**Calculated minimum direct gap, electron affinity and ionisation energy for films that contain oxygen**

Using LDA in CP2K, we computed the minimum direct gap, electron affinity and ionisation energy of 7 films that contain oxygen. The table summarizes these results. Before computing these properties, we relaxed each structure with PBEsol.

```
crystal         crystal structure    film  minimum direct gap (eV)  electron affinity (eV)  ionisation energy (eV)
Y2O3(0001)                   R-3c   7.5 Å                    3.164                    1.68                    4.57
La2YCu3O6(110)               C2/m  10.8 Å                    2.311                    1.90                    4.21
Ti2N2O(010)                Cmc2_1  12.0 Å                    2.018                    2.87                    4.84
AlAgO2(11-20)                R-3m   4.3 Å                    1.449                    4.11                    5.56
InCuO2(11-20)            P6_3/mmc   6.6 Å                    0.297                    4.82                    5.10
ZnCdO2(11-20)                P3m1   8.4 Å                    0.723                    5.40                    6.12
TiGeO4(010)                  Cmmm   9.6 Å                    0.585                    7.16                    7.74
```

Among these crystals, the electron affinity is largest for TiGeO4(010) (7.16 eV). It is smallest for Y2O3(0001) (1.68 eV). Crystals with a larger electron affinity tend to have a higher ionisation energy. The trend is not strict. An exception appears for La2YCu3O6(110) and Y2O3(0001). Their electron affinities are 1.90 eV and 1.68 eV, so the electron affinity of La2YCu3O6(110) is larger. Their ionisation energies are 4.21 eV and 4.57 eV, so the ionisation energy of La2YCu3O6(110) is lower.